Below are 11 single layers with their ionisation energy, electron affinity and band gap. All values were calculated with rSCAN using GPAW. Structures had been relaxed with LDA before these calculations.

```
crystal	ionisation energy (eV)	electron affinity (eV)	band gap (eV)
Al3BN4	5.628	2.2	3.467
AlBN2	5.502	1.7	3.768
AlN	5.611	2.2	3.424
Sc2TeSe2	5.936	4.7	1.263
BN	6.090	0.9	5.213
AlB3N4	5.860	1.3	4.601
ZrSe2	5.834	5.2	0.635
Bi2TeSe2	6.158	4.6	1.518
ZrS2	6.722	5.3	1.387
PbO	5.080	1.8	3.237
FePTe3	5.143	4.7	0.396
```

Of all entries, BN has the largest band gap, at 5.213 eV, and FePTe3 the smallest, at 0.396 eV. Where the band gap is larger, the electron affinity is mostly smaller. ZrS2 goes against this: its band gap is larger than that of FePTe3 (1.387 eV against 0.396 eV), yet its electron affinity is larger (5.3 eV against 4.7 eV).